The numbers below are calculated, not measured: band gaps for 10 crystals of space group P-4m2, obtained with WC in SIESTA 5.4.2. The crystal structures were relaxed beforehand with PBE, not with the method used for these values. Unlike the other columns, the mean atomic mass is simply worked out from the formula.

\begin{tabular}{lrr}
\hline
crystal & band gap (eV) & mean atomic mass (u) \\
\hline
MoSiC2 & 0.00 & 37.0 \\
ZrNbO4 & 0.00 & 41.4 \\
SiSnC2 & 1.05 & 42.7 \\
ScTaO4 & 2.48 & 48.3 \\
HfSiC2 & 0.00 & 57.6 \\
TaSiC2 & 0.00 & 58.3 \\
Hf3TiO8 & 2.31 & 59.3 \\
LaTaO4 & 1.97 & 64.0 \\
ScZnTlC2 & 0.00 & 67.7 \\
GaInAsP & 0.16 & 72.6 \\
\hline
\end{tabular}

Sorting by band gap doesn't put the mean atomic mass values in any recognisable order for this table. The 4 crystals that contain oxygen have a mean band gap of 1.69 eV, and the rest have a mean of 0.20 eV. As a rule, band gaps from WC come out smaller than those found by measurement.